## Crystals that contain silver: formation energies

The data cover 10 crystals that contain silver. Their formation energies were computed in VASP at the PBEsol level. Unlike the other columns, the mean atomic mass is fixed by the formula.

| crystal | formation energy (eV/atom) | mean atomic mass (u) |
|---|---|---|
| AgIr (WC type) | 0.38 | 150.05 |
| MnAgPtPb (P-42m) | 0.13 | 141.27 |
| InAg9AuBi (Amm2) | -0.01 | 124.30 |
| In3Ag3AuSb (Pmm2) | -0.01 | 123.35 |
| BaAg4SbP (R3m) | -0.30 | 103.08 |
| Ag3AsSe4 (Pmn2_1) | -0.03 | 89.30 |
| TiGaAgPd (F-43m) | -0.34 | 82.97 |
| NiCu2Ag (P2_1/m) | 0.14 | 73.41 |
| GaTlAg2O4 (P-3m1) | -0.84 | 69.23 |
| Ag2SiO3 (Pmmn) | -1.34 | 48.64 |

A higher mean atomic mass tends to go with a higher formation energy. The rule does not hold for every pair. BaAg4SbP and NiCu2Ag go against this tendency. BaAg4SbP has the higher mean atomic mass of the two (103.08 u against 73.41 u). Yet its formation energy is lower (-0.30 eV/atom against 0.14 eV/atom). The highest formation energy in the table belongs to AgIr, at 0.38 eV/atom. The lowest belongs to Ag2SiO3, at -1.34 eV/atom.